# Volume per atom, density and formation energy for a set of crystals of space group P2/m

For 11 crystals of space group P2/m, the volume per atom, density and formation energy were calculated with r2SCAN, using the unnamed plane-wave code, and are collected in the table below. Unlike the other columns, the mean atomic mass comes from the formula alone and was not calculated.

```
crystal	volume per atom (Å³)	density (g/cm³)	mean atomic mass (u)	formation energy (eV/atom)
Ca3ZnCu2O6	11.799	4.79	34	-2.0743
Li2YSbTe4	28.924	5.27	92	-1.0175
ReMoO6	14.658	5.36	47	-1.8567
Ca3Cu2HgO6	12.680	5.94	45	-1.8189
BaSrCd4Sb4	31.805	6.07	116	-0.6712
Zr2HfTiO8	12.163	6.11	45	-3.5853
Hf3NbO8	12.409	8.43	63	-3.4668
Zr2HfN3	11.907	9.37	67	-1.9253
TaNb2In	19.406	10.30	120	0.1914
HfW3O8	11.498	10.33	72	-2.3085
WMo5	15.693	11.70	111	0.0015
```

As a tendency, a larger volume per atom goes with a higher formation energy. A few crystals may depart from it. Compare Li2YSbTe4 with WMo5: the volume per atom is larger for Li2YSbTe4 (28.924 Å³) than for WMo5 (15.693 Å³), while the formation energy of Li2YSbTe4 (-1.0175 eV/atom) is lower than that of WMo5 (0.0015 eV/atom). This is an exception to the tendency. The tendency is broken once more by BaSrCd4Sb4 and TaNb2In. For BaSrCd4Sb4 we find a volume per atom of 31.805 Å³, and for TaNb2In one of 19.406 Å³, so BaSrCd4Sb4 has the larger volume per atom. Its formation energy, however, is -0.6712 eV/atom and therefore lower than the 0.1914 eV/atom found for TaNb2In. The largest volume per atom belongs to BaSrCd4Sb4, at 31.805 Å³. The smallest volume per atom belongs to HfW3O8, at 11.498 Å³. If we take only the 6 crystals that contain oxygen, the mean volume per atom is 12.534 Å³. The crystals outside this group give a mean of 21.547 Å³.